Calculations with PET-OMat-S in UPET 0.3.1 gave the defect formation energy, outward shift of the neighbours and maximum shift of a host atom of the 16 indium vacancies listed here.

| crystal | crystal structure | defect | defect formation energy (eV) | mean outward shift of neighbours (Å) | max. shift of a host atom (Å) |
|---|---|---|---|---|---|
| Mg3ZnIn2 | P-62m | In vacancy, cell of 35 atoms | 0.497 | -0.049 | 0.17 |
| GaIn2SbP2 | P3m1 | In vacancy (next to 1 P and 3 Sb), cell of 23 atoms | 0.981 | -0.473 | 0.57 |
| AlInSbAs | P3m1 | In vacancy (next to 4 Sb), cell of 35 atoms | 1.208 | -0.540 | 0.64 |
| GaIn3Sb4 | I-42m | In vacancy (site 2 of 2), cell of 39 atoms | 1.946 | -0.469 | 0.47 |
| GaIn4Sb3As2 | R3m | In vacancy (next to 1 As and 3 Sb), cell of 29 atoms | 1.995 | -0.476 | 0.52 |
| Sc3In | Cu3Au type | In vacancy, cell of 31 atoms | 2.113 | 0.017 | 0.02 |
| GaInAsP | C222 | In vacancy, −2.4% biaxial strain in the (110) plane, cell of 31 atoms | 2.911 | -0.373 | 0.38 |
| Nb6InSn | Pm-3 | In vacancy, cell of 31 atoms | 3.201 | -0.102 | 0.10 |
| AlInAs2 | P-4m2 | In vacancy, cell of 31 atoms | 3.213 | -0.294 | 0.34 |
| GaIn4As2P3 | Cm | In vacancy (next to 3 As and 1 P), cell of 29 atoms | 3.252 | -0.324 | 0.36 |
| Sc4In3N7 | R-3m | In vacancy (site 2 of 2), cell of 41 atoms | 3.460 | 0.154 | 0.16 |
| AlIn2AsP2 | P3m1 | In vacancy (next to 1 As and 3 P), cell of 23 atoms | 3.562 | -0.215 | 0.37 |
| Al2GaInN4 | P-42m | In vacancy, cell of 31 atoms | 5.640 | 0.045 | 0.05 |
| AlGa3In4N8 | Cm | In vacancy (site 1 of 4), cell of 31 atoms | 5.801 | 0.132 | 0.21 |
| ScInN2 | Pmc2_1 | In vacancy, cell of 31 atoms | 6.333 | 0.156 | 0.22 |
| AlInO3 | R3m | In vacancy, cell of 34 atoms | 7.466 | 0.221 | 0.26 |

The calculated defect formation energy was highest for the In vacancy in AlInO3 (7.466 eV) and lowest for the In vacancy in Mg3ZnIn2 (0.497 eV). Crystals with a higher defect formation energy mostly had a larger outward shift of the neighbours as well.

The In vacancy in GaInAsP and the In vacancy in Mg3ZnIn2 did not follow this tendency. The In vacancy in GaInAsP had the higher defect formation energy of the two (2.911 eV against 0.497 eV), but its outward shift of the neighbours of -0.373 Å was smaller than the -0.049 Å of the In vacancy in Mg3ZnIn2. Averaged over the 4 crystals that contain nitrogen, the defect formation energy was 5.309 eV. For the remaining crystals the mean was 2.695 eV.

Defect energies were given for neutral defects, with atoms exchanged with the pure elements.